## The Fermi velocity, volume per atom and density of crystals of space group P4/nmm

The following table contains the Fermi velocity, volume per atom and density of 6 crystals of space group P4/nmm. These values were obtained by calculation with r2SCAN+rVV10, run in the unnamed plane-wave code. No calculation was needed for the mean atomic mass, which was derived from the formula of each crystal.

| crystal | mean Fermi velocity (×10⁵ m/s) | volume per atom (Å³) | density (g/cm³) | mean atomic mass (u) |
|---|---|---|---|---|
| TiAl | 3.654 | 16.20 | 3.8 | 37.4 |
| TiCo | 2.900 | 13.55 | 6.5 | 53.4 |
| TiCu | 3.928 | 13.96 | 6.6 | 55.7 |
| TiAg | 4.210 | 16.89 | 7.7 | 77.9 |
| TiRu | 3.551 | 14.82 | 8.3 | 74.5 |
| ZrAg | 5.110 | 19.75 | 8.4 | 99.5 |

The table showed a tendency for the Fermi velocity to be higher in crystals where the volume per atom was larger. This tendency did not hold for TiAl and TiCu. Although TiAl had the larger volume per atom (16.20 Å³ against 13.96 Å³), its Fermi velocity of 3.654 ×10⁵ m/s was lower than the 3.928 ×10⁵ m/s of TiCu. Of the crystals in the table, ZrAg had the highest Fermi velocity, at 5.110 ×10⁵ m/s, and TiCo the lowest, at 2.900 ×10⁵ m/s.